**Calculated band gaps of crystals that contain lutetium**

The table lists band gaps for 16 crystals that contain lutetium, calculated with r2SCAN in GPAW. Mean atomic mass is given for reference and is fixed by the formula of each crystal.

```
crystal      structure  band gap (eV)  mean atomic mass (u)
LuYCl3F3          Fmm2           4.98                  53.4
LuY3Al2O9         P31m           4.71                  42.6
LaLu5Sc2O12         Cm           4.26                  64.8
LuScTaNbO8          P2           4.22                  51.8
LuSc2AlO6        P-6m2           4.04                  38.8
LaLuMgO4          I4mm           3.39                  57.5
LuVO4           I4_1/a           2.91                  48.3
Lu2S3             Pnma           1.03                  89.2
LuCdCuAs2         P3m1           0.19                 100.2
LaLuBiAs           R3m           0.00                 149.4
LuPt2Si2        I4/mmm           0.00                 124.3
LuCd         CsCl type           0.00                 143.7
Lu4Sb2AsP         P2/m           0.00                 131.2
LuFe2BiO6       P4/mmm           0.00                  59.2
LuBi         rock salt           0.00                 192.0
LuMg         CsCl type           0.00                  99.6
```

Averaged over the 3 entries that contain scandium, the band gap is 4.17 eV, compared with 1.32 eV for the rest. A larger band gap mostly goes with a lower mean atomic mass in this table. LuYCl3F3 and LuSc2AlO6 do not follow this tendency. LuYCl3F3 has the larger band gap (4.98 eV against 4.04 eV), but its mean atomic mass is higher (53.4 u against 38.8 u).